### Density and Fermi velocity in a set of crystals of space group Fm-3m

For 10 crystals of space group Fm-3m, the density and Fermi velocity given below were calculated with PBE using VASP 6.6.1. The mean atomic mass was obtained from the chemical formula rather than from the calculations. A slight overestimate of volume is typical of PBE, so its densities come out slightly too low.

| crystal | density (g/cm³) | mean atomic mass (u) | mean Fermi velocity (×10⁵ m/s) |
|---|---|---|---|
| Ta3Nb | 14.5 | 158.9 | 5.5 |
| Cu3Pt | 12.3 | 96.4 | 7.6 |
| Ni3Sb | 9.5 | 74.5 | 5.1 |
| Ga3Au | 9.0 | 101.5 | 11.0 |
| Cu3Sn | 8.8 | 77.3 | 12.2 |
| Al3Au | 6.7 | 69.5 | 9.9 |
| Li3Au | 5.8 | 54.4 | 7.2 |
| YAl3 | 3.5 | 42.5 | 7.3 |
| LaMg3 | 3.3 | 53.0 | 5.4 |
| Li3Cd | 3.0 | 33.3 | 7.8 |

Comparing any two crystals, the one with the higher mean atomic mass usually has the higher density too. For Ga3Au and Cu3Pt, the mean atomic mass is 101.5 u and 96.4 u, and the density is 9.0 g/cm³ and 12.3 g/cm³. Here the crystal with the higher mean atomic mass has the lower density, against the tendency. The heavier atoms of Ga3Au do not make it denser than Cu3Pt, because they are spread over more space. Its volume per atom, 18.637 Å³, exceeds the 13.040 Å³ of Cu3Pt, and density is mass divided by volume per atom. Of all entries, Ta3Nb has the highest density (14.5 g/cm³) and Li3Cd has the lowest (3.0 g/cm³).